For 10 crystals that contain zirconium, the table lists mean nearest-neighbour distance and effective electron mass as calculated at the SCAN level in VASP. The mean atomic mass needs no calculation. I derived it from the formula of each crystal.

| crystal | structure | mean nearest-neighbour distance (Å) | electron mass (mₑ) | mean atomic mass (u) |
|---|---|---|---|---|
| ZrSi4GeN8 | F-43m | 1.8951 | 0.29 | 28 |
| SrZrAl2O6 | R32 | 1.9549 | 1.41 | 33 |
| ZrAl2PbO6 | R32 | 1.9660 | 1.29 | 45 |
| ZrHfO4 | P-4m2 | 2.0549 | 0.88 | 56 |
| KScZr2O6 | Pmm2 | 2.0955 | 2.59 | 36 |
| ZrHfO4 | R-3m | 2.1765 | 0.93 | 56 |
| ZrHfPb2O6 | Fm-3m | 2.2242 | 0.28 | 78 |
| SrCaZr2O6 | Fm-3m | 2.2343 | 0.52 | 41 |
| BaSrZr2O6 | Amm2 | 2.2371 | 0.52 | 50 |
| BaSrZrHfO6 | F-43m | 2.2379 | 0.50 | 59 |

I find the largest value of mean nearest-neighbour distance for BaSrZrHfO6, 2.2379 Å, and the smallest for ZrSi4GeN8, 1.8951 Å. Crystals with a larger mean nearest-neighbour distance mostly have a higher mean atomic mass as well. SrCaZr2O6 and ZrHfO4 (P-4m2) go against this: SrCaZr2O6 has the larger mean nearest-neighbour distance of the two (2.2343 Å against 2.0549 Å), yet its mean atomic mass is lower (41 u against 56 u). Although the mean nearest-neighbour distance of ZrHfPb2O6 (2.2242 Å) is close to that of BaSrZr2O6 (2.2371 Å), their values of mean atomic mass, 78 u and 50 u, are well separated.